### Computed maximum shift of a host atom, defect formation energy and outward shift of the neighbours for a set of point defects in crystals that contain germanium

The following table reports calculated maximum shift of a host atom, defect formation energy and outward shift of the neighbours for 8 point defects in crystals that contain germanium, obtained with PET-OMat-S in UPET.

```
crystal     crystal structure                                                       defect  max. shift of a host atom (Å)  defect formation energy (eV)  mean outward shift of neighbours (Å)
Si3Ge3N8                 Imm2                    N vacancy (site 4 of 4), cell of 27 atoms                          0.127                           3.4                                 0.032
Ca6GeSnO2               Fm-3m                                 Ca vacancy, cell of 29 atoms                          0.270                           1.8                                 0.136
Si4GeC3                P6_3mc                           Si-on-C antisite, cell of 32 atoms                          0.352                           1.7                                 0.255
SiGe2                    C2/m  Ge-on-Si antisite (next to 2 Ge and 2 Si), cell of 36 atoms                          0.046                           0.0                                 0.044
SiGe2C                   P3m1                           Ge-on-C antisite, cell of 36 atoms                          0.317                          -1.5                                 0.302
Si2GeC3                  P3m1          C vacancy (next to 1 Ge and 3 Si), cell of 23 atoms                          0.093                           3.3                                 0.018
Si13Ge                    R3m           Ge-on-Si antisite (site 7 of 13), cell of 42 atoms                          0.041                           0.0                                 0.039
Al2Ga2GeO8                 Cm                   Al vacancy (4-fold site), cell of 25 atoms                          0.277                          11.9                                 0.184
```

The outward shift of the neighbours and the maximum shift of a host atom are positively correlated: where the outward shift of the neighbours is larger, the maximum shift of a host atom is usually larger too. Comparing the Ge-on-Si antisite in SiGe2 and the N vacancy in Si3Ge3N8 shows a deviation from this behaviour, since the Ge-on-Si antisite in SiGe2 combines a larger outward shift of the neighbours (0.044 Å against 0.032 Å) with a maximum shift of a host atom that is smaller (0.046 Å against 0.127 Å).